Calculated values of Young's modulus and elastic constant C12 are reported here for 19 crystals of two elements. All calculations used PBEsol as implemented in VASP 6.6.1.

| crystal | structure | Young's modulus (GPa) | C12 (GPa) |
|---|---|---|---|
| Li3Cd | Fm-3m | 24.87 | 23 |
| PdSe2 | Pa-3 | 67.79 | 83 |
| CaSe | rock salt | 85.16 | 19 |
| Si3Pb | P-4m2 | 94.92 | 30 |
| YAs | rock salt | 133.86 | 24 |
| Si2Ge | I4_1/amd | 143.53 | 29 |
| NiSb | NiAs type | 148.63 | 106 |
| HfAg | P4/nmm | 153.63 | 112 |
| MoN | wurtzite | 163.67 | 202 |
| Al3Pd2 | P-3m1 | 183.85 | 97 |
| NiPd3 | Cu3Au type | 185.81 | 176 |
| AgMo3 | Pm-3n | 186.22 | 148 |
| BePd2 | I4/mmm | 202.46 | 104 |
| Cu2Ir | I4/mmm | 210.18 | 174 |
| TaFe3 | Cu3Au type | 233.65 | 218 |
| TaW | Fd-3m | 234.53 | 199 |
| TaMo | CsCl type | 238.60 | 168 |
| HfO2 | Pa-3 | 284.14 | 176 |
| CuIr3 | P-6m2 | 355.51 | 213 |

Young's modulus and elastic constant C12 tend to move together here. Crystals with a higher Young's modulus mostly show a higher elastic constant C12. The tendency does not hold for TaMo compared with MoN. With Young's modulus values of 238.60 GPa and 163.67 GPa, their elastic constants C12 are 168 GPa and 202 GPa, so the elastic constant C12 of TaMo is lower. The comparison of YAs with PdSe2 runs against the tendency too: Young's modulus is 133.86 GPa for YAs and 67.79 GPa for PdSe2, so YAs has the higher Young's modulus, but elastic constant C12 is 24 GPa for YAs and 83 GPa for PdSe2, which makes it lower for YAs.